For 15 crystals of space group R-3m, we calculated the longitudinal speed of sound, mean nearest-neighbour distance, Young's modulus and maximum zone-centre phonon frequency without LO shift with PBEsol, using the unnamed code. The results are collected in the following table.

| crystal | longitudinal speed of sound (km/s) | mean nearest-neighbour distance (Å) | Young's modulus (GPa) | max. phonon at Γ, no LO shift (cm⁻¹) |
|---|---|---|---|---|
| ZrSi5N8 | 10.66 | 1.844 | 442.57 | 925.87 |
| Ga3AlN4 | 8.33 | 2.081 | 404.82 | 709.18 |
| NaCoO2 | 7.35 | 2.022 | 231.67 | 575.94 |
| Ge3Sn3N8 | 7.08 | 2.038 | 288.55 | 790.78 |
| ZrW3C4 | 6.70 | 2.185 | 477.54 | 680.35 |
| GaCuO2 | 6.31 | 1.878 | 166.74 | 705.30 |
| Y2Ni3S2 | 4.96 | 2.347 | 111.06 | 358.68 |
| Cu5Pt3 | 4.62 | 2.611 | 192.56 | 256.81 |
| Y2C | 4.58 | 2.453 | 71.43 | 395.84 |
| La2Ag17 | 3.77 | 2.809 | 77.13 | 221.67 |
| Ba2CuO2F | 3.64 | 2.220 | 36.98 | 643.44 |
| MgSn2Sb2 | 3.61 | 2.958 | 62.10 | 173.12 |
| Y4InAgHg2 | 3.60 | 3.126 | 72.37 | 144.86 |
| SnPb6Se7 | 3.42 | 3.034 | 77.07 | 152.77 |
| RePbF6 | 3.20 | 2.047 | 29.37 | 617.50 |

In most cases, the crystal with the higher Young's modulus also has the higher longitudinal speed of sound. SnPb6Se7 and Ba2CuO2F go against this tendency. With a Young's modulus of 77.07 GPa, SnPb6Se7 is above Ba2CuO2F (36.98 GPa), while the longitudinal speed of sound of SnPb6Se7, 3.42 km/s, is lower than that of Ba2CuO2F, 3.64 km/s. Averaged over the 3 crystals that contain nitrogen, the Young's modulus is 378.65 GPa. For the remaining crystals the mean is 133.84 GPa. ZrW3C4 has the highest Young's modulus of all entries (477.54 GPa), while RePbF6 has the lowest (29.37 GPa).